Maximum shift of a host atom and outward shift of the neighbours in point defects in crystals that contain antimony

The maximum shift of a host atom and outward shift of the neighbours of 7 point defects in crystals that contain antimony were calculated with rVV10, using the unnamed code, and are collected in the table.

```
crystal,crystal structure,defect,max. shift of a host atom (Å),mean outward shift of neighbours (Å)
Ga2GeSb2Te7,P3m1,"Te-on-Sb antisite (site 2 of 2), cell of 36 atoms",0.07,0.02
GeBiSbTe4,R3m,"Bi-on-Sb antisite, cell of 28 atoms",0.10,0.04
In3GeSbSe7,P3m1,"Ge-on-In antisite (site 2 of 3), cell of 36 atoms",0.10,-0.02
GeBi3SbSe7,P3m1,"Ge-on-Se antisite (site 7 of 7), cell of 36 atoms",0.12,-0.10
GaAuSb2Te5,P3m1,"Ga vacancy, cell of 35 atoms",0.32,0.00
YGeSbTe4,–,"Sb-on-Y antisite, sheet, cell of 28 atoms",0.33,0.07
GeSb2Te2S2,R3m,"Sb vacancy (next to 6 Te), cell of 27 atoms",0.38,-0.10
```

The table reveals no consistent connection between maximum shift of a host atom and outward shift of the neighbours.